## Densities of states near the Fermi level across crystals of space group R3 that contain nickel, calculated values

The table below lists the densities of states near the Fermi level of 6 crystals of space group R3 that contain nickel, which I calculated with PBEsol in FLEUR MaX-R8.1. The crystal structures were relaxed beforehand with PBE. Unlike the calculated columns, the mean atomic mass needs nothing beyond the formula.

```
crystal   mean atomic mass (u)  DOS within 0.2 eV of the Fermi level (states/eV per atom)
Al4Co3Ni                  42.9                                                       0.77
Ni4PtSi3                  64.3                                                       0.49
Co3NiSn4                  88.8                                                       0.49
Co3NiGe4                  65.8                                                       0.47
Co3NiSi4                  43.5                                                       0.40
Ni4Si3Ge                  49.0                                                       0.36
```

- The density of states near the Fermi level ranges from 0.36 states/eV per atom for Ni4Si3Ge to 0.77 states/eV per atom for Al4Co3Ni.
- Mean atomic mass and density of states near the Fermi level do not appear to be related in any obvious way here.
- With values of 42.9 u and 43.5 u, Al4Co3Ni and Co3NiSi4 are almost equal in mean atomic mass, yet their density of states near the Fermi level differs clearly: 0.77 states/eV per atom against 0.40 states/eV per atom.